### Band gap, ionisation energy and electron affinity of films with (100) faces

The table below lists the band gap, ionisation energy and electron affinity of 12 films with (100) faces, all calculated with PBEsol+D3(BJ) in SIESTA. The atoms sit where a prior relaxation with PBEsol placed them.

```
crystal	crystal structure	film	band gap (eV)	ionisation energy (eV)	electron affinity (eV)
Al2O3(100)	C2/m	11.5 Å	4.273	7.061	2.79
AgAuTe(100)	Cmcm	4.4 Å	2.135	5.249	3.11
GaInP2(100)	Pmn2_1	4.0 Å	1.835	5.473	3.64
AlGa2Sb3(100)	Imm2	8.7 Å	0.647	4.556	3.91
Ag2GeS3(100)	Cmc2_1	5.8 Å	1.580	5.702	4.12
Ga2InSb2P(100)	I-4m2	8.5 Å	0.185	4.355	4.17
KCuS2(100)	Cmcm	10.8 Å	0.259	4.487	4.23
MgGeO3(100)	Pnma	7.7 Å	1.940	6.431	4.49
GaIn2P3(100)	I-4m2	6.1 Å	0.351	5.063	4.71
Ga3As2P(100)	Pmn2_1	5.9 Å	0.236	5.073	4.84
NaAgO2(100)	C2/m	5.6 Å	0.647	5.533	4.89
SnO2(100)	I4/m	16.0 Å	0.767	7.091	6.32
```

Looking at ionisation energy alone, SnO2(100) leads with 7.091 eV, and Ga2InSb2P(100) trails with 4.355 eV. Where the ionisation energy is higher, the band gap is mostly larger too. The tendency has exceptions, among them SnO2(100) and AgAuTe(100). Although the ionisation energy of SnO2(100) is higher, at 7.091 eV against 5.249 eV, its band gap is smaller: 0.767 eV against 2.135 eV. Although Al2O3(100) and SnO2(100) share nearly the same ionisation energy (7.061 eV and 7.091 eV), they differ clearly in band gap, with 4.273 eV and 0.767 eV. On average, the ionisation energy comes to 6.529 eV for the 4 crystals that contain oxygen, and to 4.995 eV for the rest.